Crystals that contain nitrogen compared by formation energy and density of states near the Fermi level

This table holds 8 crystals that contain nitrogen. Each row gives the formation energy and density of states near the Fermi level, calculated with r2SCAN in GPAW 26.7.0.

| crystal | formation energy (eV/atom) | DOS within 0.2 eV of the Fermi level (states/eV per atom) |
|---|---|---|
| TiTaVN3 (Imm2) | -1.37 | 0.5 |
| TiNb2N3 (P-3m1) | -1.39 | 0.4 |
| Nb2MoCN2 (P3m1) | -0.70 | 0.5 |
| Ta3NbN5 (Cm) | -1.26 | 0.2 |
| ZrNb2MoN4 (Cm) | -1.07 | 0.3 |
| Ta3NbN4 (P3m1) | -0.91 | 0.2 |
| Nb2VCN2 (P-6m2) | -0.92 | 0.4 |
| TaNbN2 (P-6m2) | -1.34 | 0.0 |

Group the crystals. Those that contain tantalum (4 of them) average 0.2 states/eV per atom in density of states near the Fermi level. The remaining ones average 0.4 states/eV per atom. The density of states near the Fermi level neither rises nor falls in any clear way with the formation energy here.